Calculated maximum gap near the Fermi level and maximum atomic spin moment for point defects in crystals that contain silicon

Calculations with RPBE in GPAW 26.7.0 supplied the maximum gap near the Fermi level and maximum atomic spin moment shown for the 9 point defects in crystals that contain silicon in this table. Atomic positions and cells were taken from a prior relaxation with PBE.

```
crystal,crystal structure,defect,max. gap near the Fermi level (eV),max. spin moment of an atom (μB)
Si2PbN4,I-42d,"In-doped, cell of 28 atoms",0.97,0.032
Si3Ge3N8,P-6,"N vacancy (next to 3 Si), cell of 27 atoms",2.03,0.103
SiC,I-4m2,"C vacancy, +1% biaxial strain in the (001) plane, cell of 31 atoms",1.29,0.123
Si5GeN8,I-4,"Sb-doped, cell of 28 atoms",1.18,0.155
Sc2Si2O7,C2/m,"Sb-doped, cell of 33 atoms",2.01,0.184
HfSi2N4,Cc,"C-doped, cell of 28 atoms",1.01,0.191
Si2CO6,C2,"H interstitial, cell of 37 atoms",2.94,0.282
SiGeO4,C222_1,"N-doped, cell of 24 atoms",2.70,0.298
Si3GeO8,C2,"Si vacancy (site 2 of 2), cell of 23 atoms",2.88,0.555
```

No crystal here exceeds the Si vacancy in Si3GeO8 in maximum atomic spin moment, and none falls below In-doped Si2PbN4, whose value of 0.032 μB compares with 0.555 μB for the Si vacancy in Si3GeO8. As a rule, though with exceptions, a crystal whose maximum gap near the Fermi level is larger also has a larger maximum atomic spin moment.

Among the crystals that break the pattern are the N vacancy in Si3Ge3N8 and C-doped HfSi2N4, where a larger maximum gap near the Fermi level for the N vacancy in Si3Ge3N8 (2.03 eV against 1.01 eV) goes with a smaller maximum atomic spin moment (0.103 μB against 0.191 μB). A mean maximum atomic spin moment of 0.330 μB is found for the 4 crystals that contain oxygen, compared with 0.121 μB for all other entries.